### Computed elastic constant C33, shear modulus and elastic constant C44 for crystals that contain sulfur

The elastic constant C33, shear modulus and elastic constant C44 of 8 crystals that contain sulfur are listed in the table below. All values were calculated with WC in SIESTA 5.4.2.

```
crystal,C33 (GPa),shear modulus (GPa),C44 (GPa)
SnPbSeS (R3m),84,32.66,52
KTiS2 (P-3m1),147,39.27,39
Zn3TeS2 (I-4m2),84,25.07,33
KYS2 (R-3m),77,30.41,29
InAgS2 (I-42d),76,14.26,20
CdS (wurtzite),105,16.72,15
Zn3Cd2Se2S3 (R3m),111,20.07,15
CdHgSeS (P3m1),84,12.49,11
```

A broad positive relation between elastic constant C44 and shear modulus is seen: the crystals with a higher elastic constant C44 mostly show a higher shear modulus. Counter to the trend, InAgS2 shows a shear modulus of 14.26 GPa, which is lower than the 20.07 GPa found for Zn3Cd2Se2S3, even though InAgS2 has the higher elastic constant C44 (20 GPa against 15 GPa).